### Computed distance to the site's neighbours and change in volume per atom of point defects in crystals that contain nickel

Here we gather the calculated distance to the site's neighbours and change in volume per atom of 8 point defects in crystals that contain nickel. Every value was obtained with MACE-MPA-0 using MACE.

```json
[
  {"crystal": "AlNi", "crystal structure": "CsCl type", "defect": "Cd-doped, cell of 32 atoms", "mean distance to neighbours (Å)": 2.66, "change in volume (%)": 2.9},
  {"crystal": "CoNiSi4", "crystal structure": "P4/mmm", "defect": "Mn-doped, cell of 24 atoms", "mean distance to neighbours (Å)": 2.35, "change in volume (%)": 0.0},
  {"crystal": "Co2NiMo2", "crystal structure": "I4/mmm", "defect": "Ga-doped, cell of 25 atoms", "mean distance to neighbours (Å)": 2.61, "change in volume (%)": 1.1},
  {"crystal": "NiPtSi2", "crystal structure": "Pmn2_1", "defect": "25% Fe", "mean distance to neighbours (Å)": 2.50, "change in volume (%)": -3.4},
  {"crystal": "CoNiPtRu", "crystal structure": "P4mm", "defect": "25% Cu", "mean distance to neighbours (Å)": 2.64, "change in volume (%)": 0.4},
  {"crystal": "FeNi3", "crystal structure": "Cu3Au type", "defect": "Pt-doped, cell of 32 atoms", "mean distance to neighbours (Å)": 2.56, "change in volume (%)": 1.3},
  {"crystal": "Ni3Sn2Sb2", "crystal structure": "C2/m", "defect": "25% Si, −1% biaxial strain in the (001) plane", "mean distance to neighbours (Å)": 2.46, "change in volume (%)": -2.9},
  {"crystal": "Al2NiCu", "crystal structure": "P4/mmm", "defect": "25% Au", "mean distance to neighbours (Å)": 2.68, "change in volume (%)": 3.2}
]
```

A general trend links the two properties, in that a larger change in volume per atom usually comes with a larger distance to the site's neighbours. Compare Mn-doped CoNiSi4 with NiPtSi2 with 25% Fe: Mn-doped CoNiSi4 has the larger change in volume per atom, 0.0 % against -3.4 %, while its distance to the site's neighbours of 2.35 Å is smaller than the 2.50 Å of NiPtSi2 with 25% Fe. The two ends of the table in change in volume per atom are Al2NiCu with 25% Au, with 3.2 %, and NiPtSi2 with 25% Fe, with -3.4 %, the former having the largest change in volume per atom and the latter the smallest change in volume per atom.